For 11 crystals of space group Imma, minimum optical phonon frequency, volume per atom and bulk modulus were calculated with MACE-MPA-0 in MACE and are tabulated below.

```
crystal   min. optical phonon at Γ (cm⁻¹)  volume per atom (Å³)  bulk modulus (GPa)
MoSnS4                            -177.34                 22.15                34.4
ReSnS4                            -167.78                 21.82                35.2
HfSnS4                              48.03                 23.94                42.5
TiSnS4                             -54.72                 22.18                46.0
VMnCoS4                             45.31                 16.30                71.5
LaMnFe                              58.62                 17.81                77.2
MnFeCoS4                            92.35                 15.05                86.4
LiTaTeO6                          -268.40                 15.39               105.5
ZnCdSnO4                            55.53                 13.32               125.0
MgZnGeO4                            89.24                 10.98               144.6
AlCuPt                             -93.14                 13.68               169.9
```

Volume per atom and bulk modulus tend to move in opposite directions across the table. The trend does not hold for HfSnS4 and MoSnS4: with a larger volume per atom (23.94 Å³ against 22.15 Å³), HfSnS4 has a higher bulk modulus (42.5 GPa against 34.4 GPa). Extremes of volume per atom: HfSnS4 at 23.94 Å³ and MgZnGeO4 at 10.98 Å³.

Phonon frequencies listed as negative are imaginary, so the structure in this form is not dynamically stable. These calculations leave open whether all crystals can be made, and some are known only on paper.